Bulk modulus, lattice parameter a and band gap for a set of crystals of space group Imm2 that contain selenium

Each row holds one of 13 crystals of space group Imm2 that contain selenium, together with its bulk modulus, lattice parameter a and band gap. The values come from PBE calculations run in VASP 6.6.1.

```
crystal	bulk modulus (GPa)	a (Å)	band gap (eV)
BeCd2Se2S	55.17	3.97	1.1
Zn5TeSeS3	61.00	4.01	1.0
Zn5TeSe3S	55.74	4.09	1.0
Mg3Se2S	48.61	4.17	2.6
Zn4HgTeSe4	50.49	4.19	0.4
Zn3Cd2TeSe4	48.81	4.23	0.5
MgCd2Se2S	47.92	4.27	1.2
Zn3Te2Se	46.97	4.27	0.9
MgZn4Te4Se	43.21	4.35	1.2
Cd2HgSe3	44.05	4.41	0.0
Cd3Te2Se	38.25	4.59	0.4
Hg5Te3Se2	36.77	4.61	0.0
Hg3Te2Se	36.47	4.62	0.0
```

At the top end of the bulk modulus range stands Zn5TeSeS3 with 61.00 GPa. The bottom end is Hg3Te2Se with 36.47 GPa. Crystals with a larger lattice parameter a mostly have a lower bulk modulus, though not every pair follows this. For Zn5TeSeS3 and BeCd2Se2S the tendency is reversed: lattice parameter a 4.01 Å against 3.97 Å, bulk modulus 61.00 GPa against 55.17 GPa, so Zn5TeSeS3 has the larger lattice parameter a but the higher bulk modulus.